LDA calculations in FLEUR MaX-R8.1 gave the maximum atomic spin moments listed here for 17 crystals of space group P-3m1. Relaxation of the structures was done earlier with PBEsol, not with the method used here. The mean atomic mass follows from the formula alone and was not calculated.

| crystal | mean atomic mass (u) | max. spin moment of an atom (μB) |
|---|---|---|
| Mn3Ga2Co6Sn | 64.7 | 2.69 |
| NiCu | 61.1 | 0.38 |
| Ho2SO2 | 78.8 | 3.82 |
| Mn3Zn2Au | 82.1 | 3.20 |
| Sc5FeN6 | 30.4 | 0.92 |
| CaMn2S3 | 41.0 | 4.06 |
| Pr2O3 | 66.0 | 1.90 |
| Co3Pd | 70.8 | 1.90 |
| TiVN2 | 31.7 | 0.00 |
| Ni2Pt | 104.2 | 0.73 |
| Ni2Pd | 74.6 | 0.73 |
| CaMn2Bi2 | 113.6 | 3.53 |
| Ni3Pd | 70.6 | 0.80 |
| Eu2O3 | 70.4 | 6.09 |
| Mn2CoNiSi2 | 47.3 | 2.08 |
| Mn3Ga2Co6Si | 57.2 | 2.60 |
| Nd2O3 | 67.3 | 2.97 |

At 6.09 μB, the maximum atomic spin moment of Eu2O3 is the largest in the table. At 0.00 μB, that of TiVN2 is the smallest. Across these crystals, maximum atomic spin moment and mean atomic mass do not follow each other in any clear way. Mean maximum atomic spin moment: 3.69 μB for the 4 crystals that contain oxygen, 1.82 μB for the others.